For 7 point defects in crystals that contain selenium, the gap between filled and empty levels and maximum shift of a host atom were calculated with PBE+D3(BJ) using VASP 6.6.1. The results are given in the table.

| crystal | crystal structure | defect | gap between filled and empty levels (eV) | max. shift of a host atom (Å) |
|---|---|---|---|---|
| Bi2Sb2Te3Se3 | R3m | Bi-on-Sb antisite (site 1 of 2), cell of 30 atoms | 0.24 | 0.073 |
| Sb2TeSe2 | R-3m | Te-on-Se antisite, cell of 35 atoms | 0.09 | 0.062 |
| Sb2Te2Se | P1 | Sb-on-Te antisite (site 4 of 4), cell of 30 atoms | 0.00 | 0.170 |
| Ga4Se3S | P3m1 | S interstitial, −2.4% biaxial strain in the (0001) plane, cell of 33 atoms | 1.00 | 1.658 |
| W2Se3S | P-3m1 | Se vacancy (site 3 of 3), cell of 35 atoms | 0.13 | 0.065 |
| ZrSe2 | CdI2 type | H interstitial, cell of 28 atoms | 0.00 | 0.216 |
| Mo2TeSe3 | Pmn2_1 | Se-on-Mo antisite (next to 6 Se), cell of 24 atoms | 0.00 | 0.574 |

The gap between filled and empty levels and the maximum shift of a host atom show no systematic relation here.